# Results for films with (0001) faces: minimum direct gap and ionisation energy

The minimum direct gap and ionisation energy of 9 films with (0001) faces were obtained from r2SCAN calculations performed with VASP and are collected in the table. The geometries used were obtained from a preceding relaxation with PBEsol.

| crystal | crystal structure | film | minimum direct gap (eV) | ionisation energy (eV) |
|---|---|---|---|---|
| Na3P(0001) | P6_3/mmc | 17.5 Å | 0.9 | 2.7 |
| Ge(0001) | P6_3/mmc | 19.7 Å, H-capped | 0.4 | 4.4 |
| GeSn(0001) | R-3m | 14.1 Å, H-capped | 0.2 | 4.6 |
| B6As(0001) | R-3m | 7.9 Å | 1.5 | 5.7 |
| La2O3(0001) | P-3m1 | 6.0 Å | 4.6 | 5.8 |
| MgGeO3(0001) | R-3 | 13.8 Å | 4.6 | 6.1 |
| Ge3N4(0001) | P6_3/m | 6.2 Å | 1.5 | 6.5 |
| Al2O3(0001) | R-3c | 6.5 Å | 6.0 | 7.4 |
| SiO2(0001) | P3_121 | 10.9 Å | 4.3 | 8.7 |

Among the crystals listed, the minimum direct gap is largest for Al2O3(0001), at 6.0 eV, and smallest for GeSn(0001), at 0.2 eV. A tendency is observed for the ionisation energy to be higher where the minimum direct gap is larger.

A departure from this tendency is seen for Na3P(0001) and GeSn(0001). Although the minimum direct gap of Na3P(0001) (0.9 eV) is larger than that of GeSn(0001) (0.2 eV), its ionisation energy is lower, at 2.7 eV against 4.6 eV. A mean minimum direct gap of 4.9 eV is obtained for the 4 crystals that contain oxygen, compared with 0.9 eV for the rest.